### Films that contain selenium: ionisation energy and electron affinity

The table lists the ionisation energy and electron affinity of 7 films that contain selenium, calculated with PBEsol in Quantum ESPRESSO.

| crystal | crystal structure | film | ionisation energy (eV) | electron affinity (eV) |
|---|---|---|---|---|
| Zn2SeS(100) | Pmn2_1 | 7.8 Å | 6.005 | 3.58 |
| ZnCdHgSe3(11-20) | P3m1 | 6.3 Å | 5.535 | 4.29 |
| Zn5Te4Se(11-20) | R3m | 4.2 Å | 5.443 | 3.04 |
| Hg5TeSe4(100) | I-4m2 | 8.8 Å | 5.147 | 4.69 |
| CdPbSe2(10-10) | P6_3mc | 3.7 Å | 5.103 | 3.92 |
| TeSe(100) | C2 | 16.7 Å | 5.057 | 4.99 |
| OsSe2(001) | Pa-3 | 11.9 Å | 4.829 | 4.71 |

Highest value of ionisation energy: Zn2SeS(100), 6.005 eV. Lowest value: OsSe2(001), 4.829 eV. Crystals with a higher ionisation energy mostly have a smaller electron affinity. Compare Zn2SeS(100) with Zn5Te4Se(11-20): the ionisation energy is 6.005 eV and 5.443 eV, so Zn2SeS(100) has the higher ionisation energy. The electron affinity of Zn2SeS(100) (3.58 eV) is nevertheless larger than that of Zn5Te4Se(11-20) (3.04 eV). The ionisation energy is almost equal for CdPbSe2(10-10) and TeSe(100), at 5.103 eV and 5.057 eV. Their electron affinity differs clearly: 3.92 eV against 4.99 eV. Averaged over the 3 crystals that contain zinc, the ionisation energy is 5.661 eV. Averaged over the others, it is 5.034 eV.